Films with (11-20) faces that contain arsenic: band gap, ionisation energy and electron affinity

This data set holds 6 films with (11-20) faces that contain arsenic with their band gap, ionisation energy and electron affinity, all calculated with revPBE using GPAW. The structures used here had first been relaxed with PBEsol.

<table>
<tr><th>crystal</th><th>crystal structure</th><th>film</th><th>band gap (eV)</th><th>ionisation energy (eV)</th><th>electron affinity (eV)</th></tr>
<tr><td>In2AsP(11-20)</td><td>P3m1</td><td>6.3 Å</td><td>1.2</td><td>5.155</td><td>3.97</td></tr>
<tr><td>InBAsP(11-20)</td><td>P3m1</td><td>3.7 Å</td><td>1.1</td><td>5.099</td><td>4.00</td></tr>
<tr><td>MgCd2AsP(11-20)</td><td>P3m1</td><td>4.2 Å</td><td>1.0</td><td>4.776</td><td>3.76</td></tr>
<tr><td>Ga2AsP(11-20)</td><td>P3m1</td><td>5.9 Å</td><td>1.0</td><td>5.282</td><td>4.31</td></tr>
<tr><td>Ga2SbAs(11-20)</td><td>R3m</td><td>8.3 Å</td><td>0.9</td><td>4.515</td><td>3.63</td></tr>
<tr><td>In3Sb2As(11-20)</td><td>P3m1</td><td>6.8 Å</td><td>0.3</td><td>4.480</td><td>4.16</td></tr>
</table>

Where the band gap was larger, the ionisation energy was mostly higher too. Not every pair followed it. InBAsP(11-20) had a larger band gap than Ga2AsP(11-20) (1.1 eV against 1.0 eV), but an ionisation energy of 5.099 eV, which was lower than the 5.282 eV of Ga2AsP(11-20).